Listed below are 9 point defects in crystals that contain carbon together with their maximum atomic spin moment and gap between filled and empty levels. These values were obtained from calculations with HSEsol performed in VASP 6.6.1. Structural relaxation had been carried out separately, with r2SCAN, prior to these calculations.

<table>
<tr><th>crystal</th><th>crystal structure</th><th>defect</th><th>max. spin moment of an atom (μB)</th><th>gap between filled and empty levels (eV)</th></tr>
<tr><td>NiCO3</td><td>R-3c</td><td>Zn-doped, cell of 40 atoms</td><td>1.7</td><td>5.01</td></tr>
<tr><td>RbCOF3</td><td>P2_1/c</td><td>N-doped, cell of 24 atoms</td><td>0.6</td><td>2.84</td></tr>
<tr><td>GeC</td><td>P3m1</td><td>20% Sb</td><td>0.4</td><td>1.20</td></tr>
<tr><td>SiCO4</td><td>I4_1md</td><td>P-doped, cell of 24 atoms</td><td>0.3</td><td>0.39</td></tr>
<tr><td>SrC2</td><td>I4/mmm</td><td>C vacancy, cell of 47 atoms</td><td>0.9</td><td>0.39</td></tr>
<tr><td>B4C</td><td>R-3m</td><td>B vacancy (next to 6 B), cell of 59 atoms</td><td>0.1</td><td>0.33</td></tr>
<tr><td>Na2MgC2O6</td><td>R-3</td><td>Mg vacancy, cell of 43 atoms</td><td>0.1</td><td>0.07</td></tr>
<tr><td>ZnCO3</td><td>R-3c</td><td>Zn vacancy, cell of 39 atoms</td><td>0.1</td><td>0.00</td></tr>
<tr><td>TiC</td><td>zinc blende</td><td>Cu interstitial, cell of 55 atoms</td><td>0.0</td><td>0.00</td></tr>
</table>

On the whole, the maximum atomic spin moment increased with the gap between filled and empty levels, so that crystals with a larger gap between filled and empty levels mostly had a larger maximum atomic spin moment. A comparison of GeC with 20% Sb and the C vacancy in SrC2 gave a contrary result: GeC with 20% Sb had a larger gap between filled and empty levels (1.20 eV, against 0.39 eV for the C vacancy in SrC2), but its maximum atomic spin moment was smaller (0.4 μB, against 0.9 μB).